For 9 crystals that contain zirconium I calculated density of states near the Fermi level, density and volume per atom with r2SCAN+rVV10. The runs were done in VASP, and the results are in the table. Mean atomic mass comes from the formula alone, not from the calculations.

```
crystal       structure  DOS within 0.2 eV of the Fermi level (states/eV per atom)  mean atomic mass (u)  density (g/cm³)  volume per atom (Å³)
ZrTe2         CdI2 type                                                       0.22                   115              6.2                  31.0
ZrReTe2S2         P-6m2                                                       0.91                    99              7.2                  23.1
ZrSe            WC type                                                       0.09                    85              7.1                  20.0
ZrMo2       cubic Laves                                                       0.51                    94              8.6                  18.2
ZrHf3Al2C2         P3m1                                                       0.29                    88              8.8                  16.6
ZrHfC2           P4/mmm                                                       0.12                    73              9.6                  12.7
ZrHfNi6           P-6m2                                                       0.23                    78             10.3                  12.6
ZrTaCN              R3m                                                       0.29                    75             10.6                  11.6
ZrVN2             P-6m2                                                       0.48                    43              6.9                  10.2
```

There is a positive tendency between mean atomic mass and volume per atom. Where the mean atomic mass is higher, the volume per atom is mostly larger too. Compare ZrMo2 with ZrSe: mean atomic mass 94 u against 85 u, so ZrMo2 has the higher mean atomic mass. Its volume per atom, 18.2 Å³, is still smaller than the 20.0 Å³ of ZrSe. The largest volume per atom in the table belongs to ZrTe2 (31.0 Å³), the smallest to ZrVN2 (10.2 Å³).